For each of 11 crystals that contain tellurium, the table gives formation energy, elastic constant C11 and Debye temperature. Values are results of PET-OMat-S calculations carried out with UPET 0.3.1.

```
crystal             formation energy (eV/atom)  C11 (GPa)  elastic Debye temperature (K)
Cd4HgTe5 (I-4)                         −0.3994       47.7                          148.3
CuGeTe2 (P4/mmm)                        0.0253       79.2                          205.0
Mg2Cd3TeS4 (I-4m2)                     −0.8916       78.9                          225.6
Cd5Te4Se (R3m)                         −0.4849       57.8                          160.6
InTlTe2 (I4/mcm)                       −0.3860       25.1                          108.4
Hg5TeSe4 (I-4m2)                       −0.1825       64.0                          145.9
ZnCr2Te4 (spinel)                      −0.2954       78.8                          212.0
GeSn4Te5 (R-3m)                        −0.2495       66.2                          195.5
CdTe (zinc blende)                     −0.4625       44.1                          153.4
HgPbTeSe (P3m1)                        −0.2606       38.8                           68.1
Sn2TeS (P4/mmm)                        −0.2763       73.8                          206.6
```

The Debye temperature ranges from 68.1 K for HgPbTeSe to 225.6 K for Mg2Cd3TeS4. In general, the elastic constant C11 is higher where the Debye temperature is higher. The relation is a tendency, not a rule.

ZnCr2Te4 and CuGeTe2 do not follow this tendency. ZnCr2Te4 has the higher Debye temperature (212.0 K against 205.0 K), but its elastic constant C11 (78.8 GPa) is lower than that of CuGeTe2 (79.2 GPa). Averaged over the 3 crystals that contain mercury, the Debye temperature is 120.8 K, against 183.4 K for the remaining crystals.